## Crystals that contain zinc, bulk modulus, volume per atom and basal-plane Drude plasma energy

Table of bulk modulus, volume per atom and basal-plane Drude plasma energy for 8 crystals that contain zinc. The calculations were done in VASP with PBEsol. The mean atomic mass doesn't depend on the calculations at all. It follows from the formula.

| crystal | structure | mean atomic mass (u) | bulk modulus (GPa) | volume per atom (Å³) | basal-plane Drude plasma energy (eV) |
|---|---|---|---|---|---|
| Mg2ZnAu3 | P-3m1 | 117 | 106 | 16.527 | 8.27 |
| Y3Zn2Ag | P4/mmm | 84 | 69 | 22.128 | 3.36 |
| LaZn5 | P6/mmm | 78 | 84 | 17.420 | 3.82 |
| Zn2Cu3Pd | P-3m1 | 71 | 150 | 12.613 | 8.31 |
| ZnCu | NiAs type | 64 | 131 | 12.417 | 8.99 |
| SrMg2ZnIn | I4mm | 63 | 39 | 25.359 | 6.05 |
| CaZn5 | P6/mmm | 61 | 73 | 16.806 | 5.92 |
| Na2Zn | I4/mcm | 37 | 18 | 25.842 | 4.23 |

The basal-plane Drude plasma energy of ZnCu is highest in the table at 8.99 eV, while that of Y3Zn2Ag is lowest at 3.36 eV. Roughly speaking, basal-plane Drude plasma energy runs against volume per atom: a larger volume per atom mostly goes with a lower basal-plane Drude plasma energy.

Compare SrMg2ZnIn with LaZn5: volume per atom is 25.359 Å³ and 17.420 Å³, basal-plane Drude plasma energy is 6.05 eV and 3.82 eV. So SrMg2ZnIn has the larger volume per atom but the higher basal-plane Drude plasma energy. A close match in volume per atom doesn't mean a close basal-plane Drude plasma energy. Compare Mg2ZnAu3 (16.527 Å³, 8.27 eV) with CaZn5 (16.806 Å³, 5.92 eV).